Table of maximum atomic spin moment and density of states near the Fermi level for crystals of space group P3m1

The maximum atomic spin moment and density of states near the Fermi level listed here for 6 crystals of space group P3m1 are calculated values (LDA, PySCF). Geometries come from an earlier relaxation with PBE+D3(BJ). The mean atomic mass is not a calculated result but follows from the formula.

<table>
<tr><th>crystal</th><th>mean atomic mass (u)</th><th>max. spin moment of an atom (μB)</th><th>DOS within 0.2 eV of the Fermi level (states/eV per atom)</th></tr>
<tr><td>YMoSe3</td><td>84.4</td><td>0.9</td><td>0.60</td></tr>
<tr><td>VSn2Te3Se3</td><td>100.9</td><td>1.8</td><td>0.63</td></tr>
<tr><td>Re2TeSe3</td><td>122.8</td><td>0.0</td><td>0.80</td></tr>
<tr><td>VSeS</td><td>54.0</td><td>0.0</td><td>0.79</td></tr>
<tr><td>Re2TeSe2S</td><td>115.0</td><td>0.0</td><td>0.79</td></tr>
<tr><td>Re2TeSeS2</td><td>107.2</td><td>0.0</td><td>0.84</td></tr>
</table>

A larger maximum atomic spin moment generally goes with a lower density of states near the Fermi level here, though not in every case. An exception: VSn2Te3Se3 has a larger maximum atomic spin moment than YMoSe3 (1.8 μB against 0.9 μB), yet its density of states near the Fermi level is higher (0.63 states/eV per atom against 0.60 states/eV per atom). Crystals that contain rhenium (3 in the table) average 0.81 states/eV per atom in density of states near the Fermi level, while the others average 0.67 states/eV per atom. The density of states near the Fermi level ranges from 0.60 states/eV per atom for YMoSe3 to 0.84 states/eV per atom for Re2TeSeS2.